8 crystals of space group Fm-3m are listed below with their formation energy, band gap, mean nearest-neighbour distance and density. All values were calculated with rMS-RPBEl in VASP.

```
crystal    formation energy (eV/atom)  band gap (eV)  mean nearest-neighbour distance (Å)  density (g/cm³)
Ba2BiPO6                      −1.9609           2.60                                 2.05              7.3
Ca2ScRuO6                     −2.2510           0.27                                 2.13              4.2
Sr2ScRuO6                     −2.3359           0.33                                 2.15              5.2
Ba2BiAsO6                     −1.7957           1.41                                 2.16              7.3
Ba2ScRuO6                     −2.3482           0.38                                 2.18              6.2
Ba2TiTaO6                     −2.8897           0.00                                 2.20              7.3
Ba2HfTaO6                     −2.9553           0.00                                 2.23              8.5
Ba2ZrTaO6                     −2.9411           0.00                                 2.23              7.3
```

Where the mean nearest-neighbour distance is larger, the formation energy is usually lower. Ba2BiAsO6 has a larger mean nearest-neighbour distance than Ca2ScRuO6 (2.16 Å against 2.13 Å). Its formation energy is nevertheless higher: −1.7957 eV/atom against −2.2510 eV/atom. Down the group, in the series Ca2ScRuO6 2.13 Å, Sr2ScRuO6 2.15 Å, Ba2ScRuO6 2.18 Å, the mean nearest-neighbour distance increases step by step.